The table below summarises the density, formation energy and minimum direct gap of 18 crystals of three elements. All values were obtained from LDA calculations performed in GPAW 26.7.0.

```
crystal	density (g/cm³)	formation energy (eV/atom)	minimum direct gap (eV)
Fe3RuC4 (R3)	7.7	0.45	0.47
HfSiC2 (P6_3mc)	7.5	-0.01	0.96
Os4Si3Ge (R3)	14.2	-0.25	0.51
Ga3InP4 (I-42m)	4.4	-0.34	1.32
Na2Cd3Te4 (P-43m)	5.2	-0.49	0.90
LiAgTe (half-Heusler)	6.3	-0.55	0.32
BiTeCl (P6_3mc)	6.7	-0.65	0.97
Ca2FeH6 (Fm-3m)	2.9	-0.75	1.33
ZnCd2I6 (P-3m1)	6.0	-0.86	1.77
HfNiSi (half-Heusler)	9.6	-0.88	1.05
K2SnCl6 (Fm-3m)	3.1	-1.67	2.06
Li2ICl (R-3m)	3.6	-1.72	3.16
Mg3ICl5 (P31m)	3.0	-1.97	4.64
CaLi6Cl8 (Fm-3m)	2.3	-2.12	5.99
SiGe3O8 (Immm)	5.8	-2.28	2.43
Ti3SiO8 (R-3)	4.7	-3.10	2.06
LuVO4 (I4_1/amd)	6.6	-3.31	2.95
SrHfO3 (cubic perovskite)	7.7	-3.68	3.90
```

A higher formation energy is, for the most part, accompanied by a smaller minimum direct gap. HfSiC2 and LiAgTe run counter to this tendency. The formation energy of HfSiC2 (−0.01 eV/atom) exceeds that of LiAgTe (−0.55 eV/atom), whereas the minimum direct gap of HfSiC2 (0.96 eV) is larger than that of LiAgTe (0.32 eV). A mean formation energy of −3.09 eV/atom is obtained for the 4 crystals that contain oxygen, as opposed to −0.84 eV/atom for the rest of the set.